# Calculated bulk modulus, elastic constant C44 and transverse speed of sound of crystals of space group Fm-3m

For 14 crystals of space group Fm-3m we collect here the bulk modulus, elastic constant C44 and transverse speed of sound, obtained from calculations with PET-OMat-S in UPET.

\begin{tabular}{lrrr}
\hline
crystal & bulk modulus (GPa) & C44 (GPa) & transverse speed of sound (km/s) \\
\hline
VMo3 & 237 & 74.0 & 3.15 \\
AgAu7 & 127 & 16.0 & 0.77 \\
Ba2MgTeO6 & 110 & 89.3 & 3.31 \\
CrAu7 & 85 & 28.2 & 1.08 \\
Sr2PdWO6 & 127 & 36.4 & 2.74 \\
Ni7W & 218 & 131.2 & 2.93 \\
MnZn6O8 & 146 & 66.4 & 3.06 \\
KBaTi2O6 & 148 & 89.0 & 4.39 \\
MnNi6Pt & 199 & 129.4 & 2.92 \\
NiMoPb2O6 & 139 & 64.0 & 2.57 \\
Na6MnCl8 & 21 & 11.1 & 2.37 \\
K2ReI6 & 11 & 4.6 & 0.86 \\
Rb2TaCl6 & 12 & 7.5 & 1.27 \\
SrCaRu2O6 & 154 & 48.0 & 3.08 \\
\hline
\end{tabular}

The elastic constant C44 and the bulk modulus broadly go together: where the elastic constant C44 is higher, the bulk modulus is usually higher as well. A counterexample is provided by Ba2MgTeO6 and SrCaRu2O6. With an elastic constant C44 of 89.3 GPa, Ba2MgTeO6 lies above SrCaRu2O6 at 48.0 GPa, but its bulk modulus, at 110 GPa, is lower than the 154 GPa found for SrCaRu2O6. Of the crystals in the table, VMo3 has the highest bulk modulus, at 237 GPa, and K2ReI6 the lowest, at 11 GPa. A useful split is between the 3 crystals that contain nickel and the others. The mean bulk modulus is 185 GPa for the former and 107 GPa for the latter.